**Films that contain caesium: band gap, electron affinity and ionisation energy**

For 11 films that contain caesium, the band gap, electron affinity and ionisation energy were calculated with LDA in CP2K and are given below. Before these calculations, all structures were relaxed with r2SCAN.

| crystal | crystal structure | film | band gap (eV) | electron affinity (eV) | ionisation energy (eV) |
|---|---|---|---|---|---|
| CsCrCl3(100) | C2/m | 12.4 Å | 0.2 | 3.13 | 3.3 |
| Cs2ScCoBr6(10-10) | P-3m1 | 19.7 Å | 0.6 | 2.67 | 3.2 |
| Cs2SnBr6(111) | Fm-3m | 18.7 Å | 1.4 | 5.13 | 6.5 |
| Cs2Se(001) | Pnma | 21.4 Å | 1.4 | 1.54 | 3.0 |
| CsAgCl2(001) | Cmcm | 11.1 Å | 2.4 | 3.25 | 5.6 |
| Cs2SnCl6(111) | Fm-3m | 6.0 Å | 2.8 | 4.12 | 6.9 |
| Cs2MgCdBr6(10-10) | P-3m1 | 13.1 Å | 3.2 | 2.82 | 6.0 |
| CsCSN(100) | Pnma | 12.3 Å | 3.9 | 1.60 | 5.5 |
| CsCaBr3(10-10) | P6_3/mmc | 6.7 Å | 4.3 | 2.10 | 6.4 |
| Cs3AlF6(110) | Fm-3m | 13.0 Å | 4.9 | 1.67 | 6.5 |
| Cs2SiF6(110) | Fm-3m | 6.3 Å | 6.4 | 1.51 | 7.9 |

The largest band gap belongs to Cs2SiF6(110) and the smallest band gap to CsCrCl3(100). Crystals with a higher ionisation energy tend to have a larger band gap as well.

Cs2SnBr6(111) and CsCSN(100) do not follow this: Cs2SnBr6(111) has the higher ionisation energy (6.5 eV against 5.5 eV), but its band gap is smaller (1.4 eV against 3.9 eV). Cs2SnCl6(111) versus CsCaBr3(10-10) is a further counterexample: the ionisation energy is higher for Cs2SnCl6(111) (6.9 eV against 6.4 eV), whereas the band gap is smaller for Cs2SnCl6(111) (2.8 eV against 4.3 eV). The ionisation energy of Cs2SnBr6(111) (6.5 eV) is close to that of CsCaBr3(10-10) (6.4 eV). Their band gaps, 1.4 eV and 4.3 eV, are not.